## Films with (101) faces, with calculated work function, mean nearest-neighbour distance, density of states near the Fermi level and surface energy

This table holds calculated work function, mean nearest-neighbour distance, density of states near the Fermi level and surface energy for 12 films with (101) faces. The method was PBEsol, and the unnamed program.

```
crystal,crystal structure,film,work function (eV),mean nearest-neighbour distance (Å),DOS within 0.2 eV of the Fermi level (states/eV per atom),surface energy (J/m²)
Th2Al(101),I4/mcm,13.5 Å,3.317,3.03,1.18,1.4
Th2Cu(101),I4/mcm,6.7 Å,3.305,2.85,1.41,1.4
Sc2Sb(101),P4/nmm,3.7 Å,2.558,2.85,2.27,1.5
Th3Si2(101),P4/mbm,7.3 Å,3.304,2.78,0.93,1.7
WGe2(101),I4/mmm,6.1 Å,4.845,2.63,0.65,1.8
MnAl(101),P4/mmm,10.7 Å,4.666,2.56,0.68,2.0
Mg2TaPt3(101),P4/mmm,11.1 Å,4.308,2.69,0.45,2.0
Ti2Pd(101),I4/mmm,11.8 Å,3.359,2.66,0.99,2.2
Nb8Ru(101),I4/mmm,6.1 Å,3.725,2.61,1.16,2.9
Fe2B(101),I4/mcm,6.4 Å,4.428,2.05,0.84,3.2
Ti4AlRu5(101),P4/mmm,8.9 Å,3.709,2.48,0.46,3.2
TaMoN(101),P4/nmm,8.6 Å,4.622,2.11,0.57,3.5
```

In general, the mean nearest-neighbour distance is smaller where the surface energy is higher. One departure from this concerns Mg2TaPt3(101) and WGe2(101). Although the surface energy of Mg2TaPt3(101) is higher, at 2.0 J/m² against 1.8 J/m², its mean nearest-neighbour distance is larger, at 2.69 Å against 2.63 Å. For the 3 entries that contain thorium, the mean surface energy comes to 1.5 J/m². The rest of the table averages 2.5 J/m².